## Lattice parameter c and basal-plane lattice thermal conductivity at 300 K of crystals of space group I4_1/a that contain oxygen

The rows hold 13 crystals of space group I4_1/a that contain oxygen. Their lattice parameter c and basal-plane lattice thermal conductivity at 300 K are calculated values, obtained with PBEsol in the unnamed code.

| crystal | c (Å) | basal-plane lattice thermal conductivity at 300 K (W/(m K)) |
|---|---|---|
| TiGeO4 | 10.216 | 5.95 |
| HfGeO4 | 10.482 | 12.17 |
| ZrGeO4 | 10.537 | 12.68 |
| ScVO4 | 10.548 | 5.34 |
| LuVO4 | 10.940 | 5.85 |
| YVO4 | 11.131 | 6.95 |
| CaWO4 | 11.253 | 2.37 |
| CaMoO4 | 11.305 | 2.81 |
| SrWO4 | 11.837 | 2.57 |
| SrMoO4 | 11.899 | 3.13 |
| MoPbO4 | 11.986 | 1.41 |
| BaWO4 | 12.554 | 2.28 |
| BaMoO4 | 12.634 | 2.42 |

The basal-plane lattice thermal conductivity at 300 K of ZrGeO4 is the highest here, at 12.68 W/(m K). That of MoPbO4 is the lowest, at 1.41 W/(m K). Lattice parameter c and basal-plane lattice thermal conductivity at 300 K run in opposite directions, as a rule. A larger lattice parameter c mostly comes with a lower basal-plane lattice thermal conductivity at 300 K.

One exception is SrMoO4. Its lattice parameter c is larger than that of CaWO4, 11.899 Å against 11.253 Å. Yet its basal-plane lattice thermal conductivity at 300 K is higher, 3.13 W/(m K) against 2.37 W/(m K). ZrGeO4 and TiGeO4 likewise go against the tendency. With 10.537 Å, ZrGeO4 has the larger lattice parameter c of the two. TiGeO4 has 10.216 Å. Yet the basal-plane lattice thermal conductivity at 300 K of ZrGeO4, 12.68 W/(m K), is higher than that of TiGeO4, 5.95 W/(m K). Going down a group gives CaMoO4 2.81 W/(m K), SrMoO4 3.13 W/(m K), BaMoO4 2.42 W/(m K). The basal-plane lattice thermal conductivity at 300 K does not keep to one direction. ZrGeO4 and ScVO4 match in lattice parameter c (10.537 Å, 10.548 Å) but not in basal-plane lattice thermal conductivity at 300 K (12.68 W/(m K), 5.34 W/(m K)).